Calculations with PBEsol, run in the unnamed code, supplied the formation energy, band gap and effective electron mass of the 6 crystals of space group Cm that contain oxygen collected in the table below.

| crystal | formation energy (eV/atom) | band gap (eV) | electron mass (mₑ) |
|---|---|---|---|
| Y3AlO6 | -3.31 | 3.470 | 0.5 |
| Sc2AlGaO6 | -2.97 | 2.871 | 0.6 |
| Mg5SnO6 | -2.33 | 1.804 | 0.6 |
| NbVMn2O7 | -2.14 | 0.437 | 2.0 |
| W3GeSn2O15 | -1.85 | 2.107 | 1.6 |
| HfGe5N4O6 | -1.14 | 1.447 | 0.3 |

Of all the crystals listed, HfGe5N4O6 has the highest formation energy, namely -1.14 eV/atom, and Y3AlO6 the lowest, namely -3.31 eV/atom. As a rule, crystals with a larger band gap here have a lower formation energy, though the pattern is not without exceptions. W3GeSn2O15 and Mg5SnO6 go against the tendency: W3GeSn2O15 has the larger band gap of the two (2.107 eV against 1.804 eV), while its formation energy is higher (-1.85 eV/atom against -2.33 eV/atom).